Values of mean nearest-neighbour distance and density in crystals of space group Pmm2

The following table gives calculated mean nearest-neighbour distance and density for 11 crystals of space group Pmm2. The calculations used PBE+D3(BJ) as implemented in the unnamed code. Unlike the other columns, the mean atomic mass derives from the formula rather than from the calculations.

```
crystal     mean nearest-neighbour distance (Å)  density (g/cm³)  mean atomic mass (u)
SiC3                                     1.5479             2.30                 16.03
ZrHfTi2Se8                               2.5372             5.75                 83.10
VMo3S8                                   2.3742             4.85                 49.61
ReW3S8                                   2.3982             7.94                 82.85
W2MoSnS8                                 2.4281             6.23                 69.90
TaVS5                                    2.2368             3.90                 56.03
V3ReS8                                   2.3386             5.00                 49.63
Ti2BrN2Cl                                2.1737             3.82                 39.85
VSn3S8                                   2.5206             4.49                 55.30
NbW3S8                                   2.4132             7.06                 75.08
SrPbAsBr                                 2.8714             4.42                112.41
```

SrPbAsBr shows the largest mean nearest-neighbour distance in the table (2.8714 Å), while SiC3 shows the smallest mean nearest-neighbour distance (1.5479 Å). The mean atomic mass and the mean nearest-neighbour distance tend to rise together in this table. Take ReW3S8 and VSn3S8. The mean atomic mass of ReW3S8 is higher, 82.85 u against 55.30 u, but its mean nearest-neighbour distance, 2.3982 Å, is smaller than that of VSn3S8, 2.5206 Å.